The table below lists the density, formation energy, minimum direct gap and mean nearest-neighbour distance of 6 crystals of three elements. All values were calculated with optB86b-vdW in VASP.

```
crystal         structure  density (g/cm³)  formation energy (eV/atom)  minimum direct gap (eV)  mean nearest-neighbour distance (Å)
GaInTe2             P-6m2             5.48                       -0.29                    0.257                               2.7019
Ga2TeSe               R3m             5.22                       -0.42                    0.382                               2.5189
ZrSiC2             P6_3mc             4.47                       -0.02                    0.898                               1.9790
ZrGeO4              P-4m2             5.87                       -2.53                    1.038                               1.9590
Ge2N2O             Cmc2_1             4.55                       -0.66                    2.904                               1.8002
LaAlO3   cubic perovskite             6.52                       -3.61                    3.674                               2.0521
```

The density ranges from 4.47 g/cm³ for ZrSiC2 to 6.52 g/cm³ for LaAlO3. In general, the formation energy falls as the density rises, though not in every case. The tendency does not hold for GaInTe2 and Ge2N2O. Of the two, GaInTe2 has the higher density, at 5.48 g/cm³ compared with 4.55 g/cm³. Its formation energy, however, is higher: -0.29 eV/atom compared with -0.66 eV/atom.